The table lists 9 crystals that contain mercury. For each one it gives the density and formation energy. All values were calculated with PBE in the unnamed plane-wave code.

| crystal | structure | density (g/cm³) | formation energy (eV/atom) |
|---|---|---|---|
| CsRbHgPdI6 | I-4m2 | 4.8 | -0.891 |
| BaHgSeO | Pm | 7.1 | -1.282 |
| Ca3Cu2HgO6 | P2/m | 5.7 | -1.608 |
| Hg5TeSe3S | Imm2 | 7.5 | -0.181 |
| CdHg2S3 | Cmc2_1 | 6.3 | -0.317 |
| NaScInHg | P4/nmm | 6.9 | -0.243 |
| Mn2Hg2SeS3 | R3m | 5.6 | -0.315 |
| Ca3Hg2 | P4/mbm | 5.6 | -0.479 |
| Zn6HgO7 | C2/m | 7.5 | -1.070 |

We find no clear link between density and formation energy in this data.